Calculations with rSCAN in Quantum ESPRESSO 7.5 have now been completed for 8 crystals of space group I4/mmm, and the table presents the resulting minimum direct gaps. The structures used here were relaxed beforehand with r2SCAN. Unlike the other columns, the mean atomic mass was not calculated but derived from the formula.

```
crystal,minimum direct gap (eV),mean atomic mass (u)
K2PdH4,2.97,26.95
KAgO,1.94,54.32
Cs2SiCl2F4,6.08,48.98
CsAuI3,0.78,142.12
CsAuBr3,0.73,113.92
SrS2,1.98,50.58
BaO2,2.66,56.44
Na3ScCl4F2,5.07,29.37
```

Where the mean atomic mass is higher, the minimum direct gap is usually smaller. Cs2SiCl2F4 and K2PdH4 form an exception: the higher mean atomic mass belongs to Cs2SiCl2F4 (48.98 u, compared with 26.95 u), whereas its minimum direct gap (6.08 eV) is larger than that of K2PdH4 (2.97 eV). Of the crystals in the table, Cs2SiCl2F4 has the largest minimum direct gap, at 6.08 eV, and CsAuBr3 the smallest, at 0.73 eV.